# Calculated degree of spin polarisation near the Fermi level and maximum atomic spin moment, crystals of two elements

The table below lists the degree of spin polarisation near the Fermi level and maximum atomic spin moment of 11 crystals of two elements, all calculated with HSE06 in the unnamed plane-wave code. The calculations started from structures already relaxed with PBEsol.

| crystal | structure | degree of spin polarisation (%) | max. spin moment of an atom (μB) |
|---|---|---|---|
| Mn3Sn | P6_3/mmc | 29.17 | 3.49 |
| Mn3Ga | P6_3/mmc | 46.64 | 3.32 |
| Mn3Al | P6_3/mmc | 46.14 | 3.30 |
| FeCo | CsCl type | 46.68 | 3.29 |
| Fe3Co2 | I4/mmm | 17.23 | 3.25 |
| MnB | Cmcm | 1.13 | 2.63 |
| CoAg | R-3m | 55.25 | 2.22 |
| CoCu | CsCl type | 43.24 | 2.18 |
| CoW | CsCl type | 3.68 | 1.98 |
| MnGa4 | Im-3m | 64.46 | 1.59 |
| AlNi3 | Cu3Au type | 18.12 | 0.56 |

Of the crystals in the table, MnGa4 had the highest degree of spin polarisation near the Fermi level (64.46 %) and MnB the lowest degree of spin polarisation near the Fermi level (1.13 %). No clear relation between the degree of spin polarisation near the Fermi level and the maximum atomic spin moment was seen in this table.